The table holds calculated Fermi velocity, density of states near the Fermi level and mean nearest-neighbour distance for 8 crystals of four elements. All runs used PBEsol in VASP.

| crystal | structure | mean Fermi velocity (×10⁵ m/s) | DOS within 0.2 eV of the Fermi level (states/eV per atom) | mean nearest-neighbour distance (Å) |
|---|---|---|---|---|
| TiSiCN | P4/mmm | 6.81 | 0.33 | 2.07 |
| LuAlNiRe | F-43m | 3.98 | 0.80 | 2.72 |
| AlCuPtRh | F-43m | 3.95 | 0.70 | 2.61 |
| CoCuTeSe | R3m | 3.87 | 0.65 | 2.48 |
| MnNiSbI | P3m1 | 3.74 | 0.54 | 2.63 |
| CoPtRhRu | P4mm | 3.56 | 1.21 | 2.58 |
| CrMoSiC | R3m | 3.10 | 0.83 | 2.14 |
| VCrCN | P4/mmm | 2.91 | 0.87 | 2.03 |

Crystals with a higher Fermi velocity mostly have a lower density of states near the Fermi level, though not in every case. Compare LuAlNiRe with MnNiSbI: LuAlNiRe has the higher Fermi velocity (3.98 ×10⁵ m/s versus 3.74 ×10⁵ m/s), but a density of states near the Fermi level (0.80 states/eV per atom) that is higher than that of MnNiSbI (0.54 states/eV per atom). The highest density of states near the Fermi level in the table belongs to CoPtRhRu, at 1.21 states/eV per atom, and the lowest to TiSiCN, at 0.33 states/eV per atom.